Crystals of space group Pmm2: mean nearest-neighbour distance and density

The following table contains calculated mean nearest-neighbour distance and density for 9 crystals of space group Pmm2. The calculations used PBE+D3(BJ) as implemented in VASP. The column of mean atomic mass depends only on the formula of each crystal, not on the calculations.

<table>
<tr><th>crystal</th><th>mean nearest-neighbour distance (Å)</th><th>density (g/cm³)</th><th>mean atomic mass (u)</th></tr>
<tr><td>W3MoTe8</td><td>2.72</td><td>9.52</td><td>139.0</td></tr>
<tr><td>SiGeBi2Cl2</td><td>2.51</td><td>5.39</td><td>98.3</td></tr>
<tr><td>ZnCdTeSe</td><td>2.69</td><td>6.26</td><td>96.1</td></tr>
<tr><td>SiGeSb2Cl2</td><td>2.47</td><td>3.92</td><td>69.2</td></tr>
<tr><td>CdSn5O6</td><td>2.20</td><td>6.48</td><td>66.8</td></tr>
<tr><td>NbWSn2S8</td><td>2.47</td><td>5.17</td><td>64.2</td></tr>
<tr><td>SiGeAs2Cl2</td><td>2.36</td><td>3.49</td><td>53.6</td></tr>
<tr><td>TiVWMoS8</td><td>2.38</td><td>5.08</td><td>52.9</td></tr>
<tr><td>SiGeP2Cl2</td><td>2.27</td><td>2.74</td><td>38.9</td></tr>
</table>

The mean atomic mass and the density tend to increase together across the table. SiGeBi2Cl2 departs from this tendency: its mean atomic mass is higher than that of CdSn5O6 (98.3 u against 66.8 u), yet its density is lower (5.39 g/cm³ against 6.48 g/cm³). For SiGeBi2Cl2, the heavier atoms are more than offset by a larger volume per atom, 30.2 Å³ compared with 17.1 Å³ for CdSn5O6, and SiGeBi2Cl2 is consequently less dense than CdSn5O6. The density is highest for W3MoTe8, at 9.52 g/cm³, and lowest for SiGeP2Cl2, at 2.74 g/cm³.